Calculations with r2SCAN in the unnamed plane-wave code yield the bulk modulus and lattice parameter a for 14 crystals with the rock-salt structure. These values make up the table. The mean atomic mass in the table comes from the chemical formula, not from the calculations.

| crystal | bulk modulus (GPa) | mean atomic mass (u) | a (Å) |
|---|---|---|---|
| InSe | 58 | 96.9 | 5.8608 |
| SnC | 155 | 65.4 | 4.7476 |
| GaAs | 84 | 72.3 | 5.3283 |
| GaS | 78 | 50.9 | 5.2169 |
| CdS | 82 | 72.2 | 5.4535 |
| InAs | 72 | 94.9 | 5.6823 |
| PbS | 57 | 119.6 | 5.9743 |
| TlBr | 19 | 142.1 | 6.6845 |
| GaSe | 66 | 74.3 | 5.4707 |
| GaP | 99 | 50.3 | 5.1188 |
| ZnO | 193 | 40.7 | 4.2675 |
| CsF | 26 | 76.0 | 6.0120 |
| LaBi | 51 | 173.9 | 6.6621 |
| AlSe | 69 | 53.0 | 5.4377 |

Crystals with a higher bulk modulus tend to have a smaller lattice parameter a. The tendency does not hold for GaAs and GaS. Although the bulk modulus is higher for GaAs, at 84 GPa compared with 78 GPa, its lattice parameter a of 5.3283 Å is larger than the 5.2169 Å of GaS.